For 6 crystals of space group P2_1/c, the table gives the minimum direct gap and effective electron mass as calculated with PBE in GPAW. A relaxation with PBEsol provides the crystal structures for these calculations. Unlike the other values, the mean atomic mass follows directly from the formula.

```
crystal,minimum direct gap (eV),mean atomic mass (u),electron mass (mₑ)
CaLa2TiO6,3.389,46.18,1.755
LiBO2,5.706,12.44,0.632
RbHSO4,5.748,26.08,0.520
TiTe2O6,3.031,44.34,1.276
PbTe2O6,1.982,62.04,2.671
ZrS2,0.924,51.78,0.561
```

RbHSO4 shows the largest minimum direct gap in the table, at 5.748 eV, while ZrS2 has the smallest, at 0.924 eV. Most crystals that have a higher mean atomic mass show a smaller minimum direct gap. One departure is seen for CaLa2TiO6, whose mean atomic mass of 46.18 u is higher than the 44.34 u of TiTe2O6, while its minimum direct gap of 3.389 eV is larger than the 3.031 eV of TiTe2O6.